**Table of band gap, density and formation energy for crystals of space group P1 that contain tin**

This table holds calculated band gap, density and formation energy for 21 crystals of space group P1 that contain tin. The method is PBEsol, the program VASP.

```
crystal         band gap (eV)  density (g/cm³)  formation energy (eV/atom)
AuPtGe2Sn6               0.00             9.17                     -0.1719
AuPtGe7Sn                0.00             8.99                     -0.0537
ZrHf2SnO8                3.38             8.30                     -3.1467
Hg2GeSnBi3P              0.00             8.26                      0.1315
HfSnSe3S                 0.00             7.07                     -0.7561
Hg2GeSnSb3P              0.00             6.81                      0.0743
Si3Ge2SnPb2C4            0.00             6.56                      0.6345
Ba3SrSn4O8               1.46             6.06                     -2.0825
ZnHgSnSe3S               0.73             5.95                     -0.3826
ZnCuAgSnSe4              0.00             5.77                     -0.3390
MgZnSn6O8                0.90             5.65                     -1.4487
CdSiGeSnO7               2.29             5.35                     -1.9519
MgIn2SnAs4               0.00             5.00                     -0.2258
Mg4HfSi2SnN8             2.60             4.78                     -1.1162
Li4Ge3SnN4O4             2.75             4.40                     -1.2137
Mg4SiGe2SnN8             2.56             4.34                     -0.7983
Ge2SnS2O4                1.67             4.12                     -1.1505
Hf3Si2Ge2SnO16           3.65             3.53                     -2.5566
Li2SnS2O                 1.56             3.29                     -1.1965
Si8GeSn                  0.44             3.22                      0.0412
Si22GeSn                 0.37             2.71                      0.0265
```

- As a rule, where the band gap is larger, the formation energy is lower.
- One exception is Si8GeSn. Its band gap is larger than that of HfSnSe3S, 0.44 eV against 0.00 eV, but its formation energy is higher, 0.0412 eV/atom against -0.7561 eV/atom.
- Averaged over the 3 crystals that contain nitrogen, the band gap is 2.64 eV, against 0.91 eV for the others.